**Overview of volume per atom and formation energy in crystals of space group Pmm2**

VASP calculations at the PBEsol level provide the volume per atom and formation energy listed here for 10 crystals of space group Pmm2. Unlike the other columns, the mean atomic mass comes directly from the formula.

```
crystal       volume per atom (Å³)  mean atomic mass (u)  formation energy (eV/atom)
Si5Sn3                      24.894                    62                       0.138
ZnSnSbP                     26.423                    84                      -0.042
AgAuPd2                     15.628                   129                      -0.052
Nb4Zn3In6Si3                17.376                    84                      -0.056
Al5Sb3Te3                   30.508                    80                      -0.219
Ga5InAs6                    23.570                    76                      -0.287
ScInTe2H2                   18.831                    69                      -0.372
HfTiWMoSi4                  15.054                    77                      -0.375
Al4NiRh2Ir                  12.932                    71                      -0.931
ScCuSn2O6                   12.194                    44                      -1.787
```

In most cases, the crystals whose volume per atom is larger also have a higher formation energy. One exception is Ga5InAs6: its volume per atom is larger than that of AgAuPd2 (23.570 Å³ against 15.628 Å³), yet its formation energy is lower (-0.287 eV/atom against -0.052 eV/atom).